## Calculated density of states near the Fermi level and defect formation energy of point defects in crystals that contain titanium

Below are calculated density of states near the Fermi level and defect formation energy for 7 point defects in crystals that contain titanium. The values come from PBE calculations run in GPAW 26.7.0.

```
crystal	crystal structure	defect	DOS within 0.4 eV of the Fermi level (states/eV per atom)	defect formation energy (eV)
TiAl2	I4_1/amd	Ti-on-Al antisite (next to 8 Al and 4 Ti), cell of 24 atoms	0.59	1.862
TiAl	P4/mmm	Ti vacancy, cell of 31 atoms	0.91	1.943
TiFeB2	Pmn2_1	B vacancy (9-fold site), cell of 31 atoms	0.59	2.239
TiTaSi2C4	P3m1	O interstitial, cell of 33 atoms	0.17	-1.532
TiAlC2	R-3m	Ti vacancy, cell of 27 atoms	0.51	8.002
ZrTiN2	R-3m	Zr-on-Ti antisite, cell of 28 atoms	0.40	-0.060
TiGa5Co	P4/mmm	Co-on-Ga antisite (12-fold site), cell of 28 atoms	0.43	-0.934
```

The density of states near the Fermi level follows the defect formation energy in most cases: a higher defect formation energy, a higher density of states near the Fermi level. The Ti vacancy in TiAlC2 and the Ti vacancy in TiAl do not follow this: the Ti vacancy in TiAlC2 has the higher defect formation energy (8.002 eV against 1.943 eV), but its density of states near the Fermi level is lower (0.51 states/eV per atom against 0.91 states/eV per atom).

Of the entries, 3 contain aluminium. Their mean defect formation energy is 3.936 eV, compared with -0.072 eV for the remainder. Of all entries, the defect formation energy is highest for the Ti vacancy in TiAlC2, at 8.002 eV, and lowest for the O interstitial in TiTaSi2C4, at -1.532 eV. The energies refer to neutral defects and to atoms taken from or given to the pure elements.